All values in the following table come from MACE-MPA-0 calculations in MACE 0.3.16 and give the surface energy and mean nearest-neighbour distance of 15 films that contain lithium.

| crystal | crystal structure | film | surface energy (J/m²) | mean nearest-neighbour distance (Å) |
|---|---|---|---|---|
| LiHg3(0001) | P6_3/mmc | 4.8 Å | 0.31 | 3.096 |
| LiCd(10-10) | R-3m | 6.1 Å | 0.56 | 2.940 |
| LiIn4Cu(100) | I422 | 10.1 Å | 0.48 | 2.765 |
| NaLiY2Se4(010) | C2/m | 10.1 Å | 0.72 | 2.756 |
| Na2LiGaAs2(110) | Cmce | 9.2 Å | 0.51 | 2.684 |
| Li2BrCl(110) | P4/mmm | 16.0 Å | 0.12 | 2.576 |
| Li2ZnCdP2(11-20) | R3m | 6.3 Å | 0.55 | 2.487 |
| LiCrRu2(110) | Heusler | 6.2 Å | 1.84 | 2.473 |
| LiGaSe2(110) | I-42d | 8.3 Å | 0.38 | 2.420 |
| Li4SiGeS6(010) | Cm | 17.7 Å | 0.27 | 2.241 |
| LiPbIO(010) | C2/m | 8.1 Å | 0.22 | 2.161 |
| Li2SnN2(11-20) | P-3m1 | 8.1 Å | 1.23 | 2.086 |
| LiGaO2(110) | P4/mmm | 8.5 Å | 0.21 | 1.984 |
| LiTi2O4(010) | Imm2 | 8.0 Å | 0.52 | 1.936 |
| LiCoF4(010) | P2_1/c | 4.8 Å | 0.30 | 1.868 |

Knowing the mean nearest-neighbour distance of a crystal here does not tell you much about its surface energy, since the two are not related in any obvious way. Looking at the mean nearest-neighbour distance, the values span from 1.868 Å for LiCoF4(010) to 3.096 Å for LiHg3(0001).